Crystals that contain nitrogen: mean nearest-neighbour distance, elastic constant C33 and Poisson's ratio

Here are 9 crystals that contain nitrogen. We calculated their mean nearest-neighbour distance, elastic constant C33 and Poisson's ratio with PBEsol, using VASP 6.6.1.

| crystal | mean nearest-neighbour distance (Å) | C33 (GPa) | Poisson's ratio |
|---|---|---|---|
| CsYCdN2 (P-4m2) | 2.49 | 65.06 | 0.335 |
| KYCdN2 (P-4m2) | 2.45 | 60.49 | 0.303 |
| LuY2N3 (P-3m1) | 2.39 | 356.78 | 0.194 |
| Y2ScInN4 (R3m) | 2.33 | 341.54 | 0.250 |
| YSc2InN4 (R-3m) | 2.28 | 368.75 | 0.241 |
| HfNbCN (P3m1) | 2.25 | 599.51 | 0.261 |
| Ca2ZnN2 (I4/mmm) | 2.04 | 238.41 | 0.268 |
| Ge2SnN4 (R3m) | 1.98 | 431.24 | 0.246 |
| ZnSiN2 (P3m1) | 1.78 | 401.66 | 0.281 |

For the mean nearest-neighbour distance, the two ends are CsYCdN2 at 2.49 Å and ZnSiN2 at 1.78 Å. Put the mean nearest-neighbour distance next to the elastic constant C33. Mostly, when one goes up, the other goes down. Here's an exception. The mean nearest-neighbour distance of LuY2N3, 2.39 Å, is larger than the 2.04 Å of Ca2ZnN2. Even so, the elastic constant C33 of LuY2N3 is higher: 356.78 GPa, where Ca2ZnN2 has 238.41 GPa.